Calculations with PET-OMAD-S in UPET 0.3.1 give the transverse speed of sound, mean nearest-neighbour distance, density and Young's modulus for each of the 15 crystals that contain arsenic in the table.

| crystal | transverse speed of sound (km/s) | mean nearest-neighbour distance (Å) | density (g/cm³) | Young's modulus (GPa) |
|---|---|---|---|---|
| Ag6AsPTe8 (Pm) | 1.295 | 2.624 | 6.15 | 28.6 |
| In5Sb3As2 (I-4m2) | 1.957 | 2.726 | 5.65 | 56.1 |
| GaIn2SbAs2 (I-4m2) | 2.018 | 2.600 | 5.58 | 59.1 |
| Ga3In2Sb2As3 (Imm2) | 2.128 | 2.567 | 5.54 | 64.9 |
| In4SbAsP2 (I-42m) | 2.203 | 2.608 | 5.28 | 66.3 |
| Al5InSb5As (Cm) | 2.420 | 2.613 | 4.49 | 67.2 |
| CaMg2SbAs (P-3m1) | 2.849 | 2.811 | 3.75 | 74.3 |
| AlGaIn4AsP5 (Cm) | 2.692 | 2.469 | 4.53 | 84.7 |
| Al3InAs3P (Pmm2) | 2.902 | 2.432 | 4.00 | 86.5 |
| Al6As5P (Cm) | 3.255 | 2.421 | 3.50 | 94.4 |
| Ga2BSbAs2 (P3m1) | 2.804 | 2.292 | 5.55 | 109.3 |
| Sc4Sb2AsP (P2/m) | 2.926 | 2.720 | 5.11 | 111.5 |
| Sc4SbAs3 (Pm-3m) | 2.916 | 2.763 | 5.18 | 111.6 |
| LuAsO4 (I4_1/amd) | 2.882 | 1.817 | 6.65 | 143.4 |
| TaNbMo2As8 (P1) | 3.041 | 2.565 | 8.60 | 199.8 |

There is a general trend in the table. When the Young's modulus is higher, the transverse speed of sound is in most cases higher as well. The trend does not hold for LuAsO4 and Al6As5P. Although LuAsO4 has the higher Young's modulus, 143.4 GPa compared with 94.4 GPa, its transverse speed of sound of 2.882 km/s is lower than that of Al6As5P, 3.255 km/s.